I ran TPSS calculations in VASP 6.6.1 for 9 crystals of space group C2/m, and the table below gives the densities of states near the Fermi level that came out of them. The geometries come from an earlier relaxation with PBEsol, not from these calculations. I included the mean atomic mass, though it comes from the formula alone and not from the calculations.

| crystal | DOS within 0.2 eV of the Fermi level (states/eV per atom) | mean atomic mass (u) |
|---|---|---|
| In2P3 | 0.22 | 64.51 |
| TiRuBi2O6 | 0.36 | 66.29 |
| Nb2W3 | 0.48 | 147.47 |
| Al2P3 | 0.14 | 29.38 |
| WMoSi4 | 0.08 | 65.36 |
| TaW4 | 0.37 | 183.26 |
| Ag2Au3Sn | 0.22 | 154.23 |
| Ta3Nb2C5 | 0.33 | 78.87 |
| TiW4 | 0.62 | 156.65 |

TiW4 comes out with the highest density of states near the Fermi level in the table (0.62 states/eV per atom), and WMoSi4 with the lowest density of states near the Fermi level (0.08 states/eV per atom). The mean atomic mass follows the density of states near the Fermi level fairly well, in the sense that crystals whose density of states near the Fermi level is higher mostly have a higher mean atomic mass too. TiRuBi2O6 and Ag2Au3Sn go against the trend. With a density of states near the Fermi level of 0.36 states/eV per atom, TiRuBi2O6 lies above Ag2Au3Sn at 0.22 states/eV per atom, while its mean atomic mass is lower, at 66.29 u against 154.23 u.